### Table of films that contain silicon with density of states near the Fermi level, surface energy and work function

9 films that contain silicon, each with its density of states near the Fermi level, surface energy and work function. The numbers come from my PBEsol calculations in SIESTA.

```
crystal	crystal structure	film	DOS within 0.2 eV of the Fermi level (states/eV per atom)	surface energy (J/m²)	work function (eV)
CaCo2Si2(100)	I4/mmm	5.8 Å	0.82	2.14	3.8
HfNi2Si2(100)	I4/mmm	7.4 Å	0.82	2.68	4.5
SrScSi2Sn2(010)	Amm2	6.4 Å	0.54	0.78	3.4
Ti2MoSi6(001)	C222	6.5 Å	0.84	2.27	3.6
Ti2SiGe3(001)	P2/c	6.5 Å	0.82	1.83	3.9
NiPtSiGe(100)	Pmn2_1	8.7 Å	0.45	1.80	4.8
WSiGe(110)	I4mm	4.6 Å	0.88	2.21	4.5
ScNbSiGe(010)	Pmc2_1	15.5 Å	0.57	2.39	3.9
NiSi(001)	Pnma	11.0 Å	0.37	2.30	4.3
```

The surface energy does not track the work function here, as far as I can see. The surface energy ranges from 0.78 J/m² for SrScSi2Sn2(010) to 2.68 J/m² for HfNi2Si2(100).